## Effective electron mass, effective hole mass and minimum direct gap across crystals of three elements

For 6 crystals of three elements I calculated the effective electron mass, effective hole mass and minimum direct gap with PBE+D3, using PySCF, and collected the results in the table below. The crystal structures were relaxed beforehand with PBEsol, not with the method used for these values.

```
crystal	electron mass (mₑ)	hole mass (mₑ)	minimum direct gap (eV)
LiInS2 (R3m)	0.38	0.799	2.0
Al2SbAs (P-4m2)	0.15	0.195	0.8
CsPbBr3 (cubic perovskite)	0.21	0.155	1.7
CsPbCl3 (cubic perovskite)	0.25	0.178	1.9
CsPbI3 (cubic perovskite)	0.15	0.112	1.2
GaIn3P4 (P-43m)	0.07	0.153	0.8
```

Take CsPbCl3 1.9 eV, CsPbBr3 1.7 eV, CsPbI3 1.2 eV. Only one element changes, moving down the periodic table, and the minimum direct gap goes down at each step. Minimum direct gap and effective electron mass broadly move in the same direction in this set: a larger minimum direct gap tends to come with a larger effective electron mass.